SevenNet 0.13.0 calculations with SevenNet-l3i5 supplied the density and mean nearest-neighbour distance of the 11 crystals that contain oxygen tabulated below.

| crystal | density (g/cm³) | mean nearest-neighbour distance (Å) |
|---|---|---|
| ZrPb4O6 (R-3c) | 9.0 | 2.284 |
| AlCdAuO4 (R3m) | 7.4 | 2.027 |
| LiBiO3 (R3c) | 7.2 | 2.054 |
| La3TaO7 (Cmmm) | 6.9 | 2.174 |
| Fe3NiO4 (Pm-3m) | 5.8 | 2.183 |
| Y2TaNbO8 (C222) | 5.3 | 2.031 |
| LaScTiAlO6 (R3) | 5.1 | 2.002 |
| ZrSiGe2O6 (P4/mmm) | 4.9 | 2.002 |
| Ca3P2O8 (R-3m) | 3.4 | 1.728 |
| AlPO4 (P3_221) | 2.4 | 1.574 |
| SiO2 (P2_13) | 2.1 | 1.620 |

Of the crystals listed, ZrPb4O6 has the largest mean nearest-neighbour distance, 2.284 Å, and AlPO4 the smallest, 1.574 Å. A larger mean nearest-neighbour distance goes, on the whole, with a higher density. Against the trend, Fe3NiO4 combines a larger mean nearest-neighbour distance than AlCdAuO4 (2.183 Å versus 2.027 Å) with a lower density (5.8 g/cm³ versus 7.4 g/cm³).